Films with (11-20) faces that contain phosphorus: band gap and mean nearest-neighbour distance

The rows hold 8 films with (11-20) faces that contain phosphorus. Their band gap and mean nearest-neighbour distance are calculated values, obtained with LDA in CP2K.

| crystal | crystal structure | film | band gap (eV) | mean nearest-neighbour distance (Å) |
|---|---|---|---|---|
| MoP(11-20) | WC type | 6.4 Å | 0.00 | 2.38 |
| GaTlAsP(11-20) | R3m | 8.3 Å | 0.83 | 2.41 |
| GaInP2(11-20) | R3m | 7.9 Å | 0.92 | 2.30 |
| Ga2AsP(11-20) | R3m | 3.9 Å | 1.61 | 2.31 |
| Zn7Al7P5S7N2(11-20) | – | 13 Å, N at the surface | 1.64 | 2.18 |
| ZnAlPS(11-20) | – | 13 Å, P at the surface | 1.70 | 2.29 |
| Zn7Al7As2P5S7(11-20) | – | 13 Å, As at the surface | 1.71 | 2.30 |
| In2AsP(11-20) | P3m1 | 4.2 Å | 1.78 | 2.50 |

No crystal in the table exceeds In2AsP(11-20) in mean nearest-neighbour distance, at 2.50 Å. None falls below Zn7Al7P5S7N2(11-20), at 2.18 Å. Across these rows, mean nearest-neighbour distance and band gap vary without a clear pattern. GaInP2(11-20) and ZnAlPS(11-20) have nearly the same mean nearest-neighbour distance, 2.30 Å and 2.29 Å. Their band gap differs clearly, 0.92 eV against 1.70 eV.